Below, density and volume per atom for 12 crystals of two elements. All of it was calculated in VASP 6.6.1 at the optB86b-vdW level.

| crystal | structure | density (g/cm³) | volume per atom (Å³) |
|---|---|---|---|
| ZrTe | NiAs type | 7.7 | 23.734 |
| SnO2 | Fddd | 3.6 | 22.962 |
| SnC | P6_3/mmc | 4.8 | 22.688 |
| Si3Ge | C2/m | 3.1 | 21.071 |
| PbO | P4/nmm | 9.2 | 20.168 |
| Zn2Ge3 | C2/m | 6.4 | 18.160 |
| NbAu2 | P6/mmm | 15.7 | 17.175 |
| W5Mo3 | P4/mmm | 15.9 | 15.715 |
| ZrC | P6_3/mmc | 5.6 | 15.293 |
| GeO | P4/nmm | 5.2 | 14.223 |
| NiGe | Pnma | 8.0 | 13.611 |
| SiC | Cm | 3.0 | 11.162 |

Sorting by density does not put the volume per atom in any recognisable order. Density follows from two numbers, the mean atomic mass and the volume per atom. Mass in u over volume in Å³, times 1.6605, gives the density in g/cm³.